Here we report calculated density of states near the Fermi level and defect formation energy for 14 point defects in crystals that contain zinc. All values come from PBEsol calculations run in VASP 6.6.1.

\begin{tabular}{lrrrr}
\hline
crystal & crystal structure & defect & DOS within 0.4 eV of the Fermi level (states/eV per atom) & defect formation energy (eV) \\
\hline
Zn3Al2Ge3N8 & Cmm2 & Ge vacancy (site 2 of 2), cell of 31 atoms & 0.131 & 4.5 \\
Mg2ZnHgO4 & P4/mmm & Zn-on-Mg antisite, cell of 32 atoms & 0.086 & 2.8 \\
ZnSnTeC & R3m & Te-on-Zn antisite, cell of 28 atoms & 0.253 & 2.8 \\
La2ZnPd2Sn & Pc & Sn vacancy, cell of 23 atoms & 0.701 & 2.1 \\
ZnCu2 & I4/mmm & N interstitial, cell of 28 atoms & 0.276 & 1.9 \\
Zn2NiCu & Pmmm & Zn vacancy, cell of 31 atoms & 0.384 & 1.6 \\
ZnCuO2 & Pmma & Cu-on-Zn antisite, cell of 32 atoms & 0.329 & 1.0 \\
MnZn & CsCl type & Mn vacancy, cell of 31 atoms & 0.612 & 0.5 \\
MgZn & P6\_3/mmc & Zn vacancy, cell of 35 atoms & 0.306 & 0.4 \\
ZnNi & P4/mmm & Zn-on-Ni antisite, cell of 32 atoms & 0.381 & 0.1 \\
Mn2ZnTe3 & P-3m1 & Zn vacancy, cell of 23 atoms & 0.585 & -0.3 \\
Ti2ZnPd & P4/mmm & Pd-on-Zn antisite, +2\% biaxial strain in the (001) plane, cell of 32 atoms & 1.185 & -0.5 \\
ZnPdRuPb & P4mm & Zn-on-Pb antisite, cell of 32 atoms & 0.504 & -0.8 \\
Zr3ZnCu2 & Fd-3m & O interstitial, cell of 25 atoms & 0.942 & -6.4 \\
\hline
\end{tabular}

At the top end of the density of states near the Fermi level values sits the Pd-on-Zn antisite in Ti2ZnPd with 1.185 states/eV per atom. At the bottom end is the Zn-on-Mg antisite in Mg2ZnHgO4 with 0.086 states/eV per atom. Crystals with a higher defect formation energy mostly show a lower density of states near the Fermi level, although not every pair need follow this. One departure concerns the Sn vacancy in La2ZnPd2Sn and the Zn vacancy in MgZn. With 2.1 eV, the Sn vacancy in La2ZnPd2Sn has a higher defect formation energy than the Zn vacancy in MgZn with 0.4 eV, but its density of states near the Fermi level is higher: 0.701 states/eV per atom compared with 0.306 states/eV per atom. The energies below are for neutral defects, where atoms are exchanged with the pure elements.